Computed substitution energy, change in volume per atom and distance to the site's neighbours of point defects in crystals that contain selenium

The values of substitution energy, change in volume per atom and distance to the site's neighbours in the table come from rVV10 calculations in VASP on 6 point defects in crystals that contain selenium.

| crystal | crystal structure | defect | substitution energy (eV) | change in volume (%) | mean distance to neighbours (Å) |
|---|---|---|---|---|---|
| Zr2TeSe2S | P3m1 | Ta-doped, cell of 24 atoms | 1.666 | −1.732 | 2.6658 |
| HfIn2Se3 | P2_1/m | Pb-doped, cell of 24 atoms | 0.521 | −0.022 | 3.2646 |
| W4Te3Se5 | Pm | Ta-doped, cell of 24 atoms | −0.782 | 0.585 | 2.6745 |
| WSe2 | P6_3/mmc | Ge-doped, cell of 54 atoms | 3.486 | 1.219 | 2.6387 |
| Mo2TeSeS2 | P3m1 | Sb-doped, cell of 36 atoms | 3.578 | 2.772 | 2.6988 |
| NbWSe4 | P-6m2 | Sb-doped, cell of 24 atoms | 3.693 | 3.309 | 2.7934 |

Crystals with a larger change in volume per atom mostly have a higher substitution energy as well. Ta-doped W4Te3Se5 and Ta-doped Zr2TeSe2S run against this tendency: Ta-doped W4Te3Se5 has the larger change in volume per atom of the two (0.585 % against −1.732 %), yet its substitution energy, −0.782 eV, is lower than that of Ta-doped Zr2TeSe2S, 1.666 eV. At 3.693 eV, the substitution energy of Sb-doped NbWSe4 exceeds that of every other crystal here, and at −0.782 eV, the substitution energy of Ta-doped W4Te3Se5 falls below all the rest. The energies given are for neutral defects and for exchange of atoms with the pure elements.